Reading a table of crystals of space group R-3m: volume per atom, formation energy and density of states near the Fermi level

The volume per atom, formation energy and density of states near the Fermi level of 8 crystals of space group R-3m appear in the table that follows. They come from calculations with PBE, carried out in GPAW 26.7.0. The mean atomic mass column is obtained from the formula alone, not from the computed results.

| crystal | volume per atom (Å³) | formation energy (eV/atom) | DOS within 0.2 eV of the Fermi level (states/eV per atom) | mean atomic mass (u) |
|---|---|---|---|---|
| NiCu5 | 14.173 | 0.4093 | 0.5 | 62.74 |
| Li4In2SnPb | 20.510 | -0.2994 | 0.3 | 72.91 |
| CoAgAs4 | 18.634 | 0.0894 | 0.4 | 77.75 |
| In2Te3 | 31.570 | -0.2469 | 0.3 | 122.49 |
| CoCu | 11.517 | 0.1393 | 0.9 | 61.24 |
| YSi2 | 20.955 | -0.5752 | 0.4 | 48.36 |
| AlCu2Ag | 14.173 | -0.0815 | 0.3 | 65.49 |
| Al4CoCu | 15.738 | -0.2527 | 0.5 | 38.40 |

- The volume per atom is largest for In2Te3 (31.570 Å³) and smallest for CoCu (11.517 Å³).
- Crystals with a higher formation energy tend, on the whole, to have a smaller volume per atom.
- Compare In2Te3 with Li4In2SnPb. The formation energy of In2Te3 is higher (-0.2469 eV/atom against -0.2994 eV/atom), while its volume per atom is larger (31.570 Å³ against 20.510 Å³).
- Of the crystals listed, 4 contain copper. Their mean volume per atom is 13.900 Å³, against 22.917 Å³ for the others.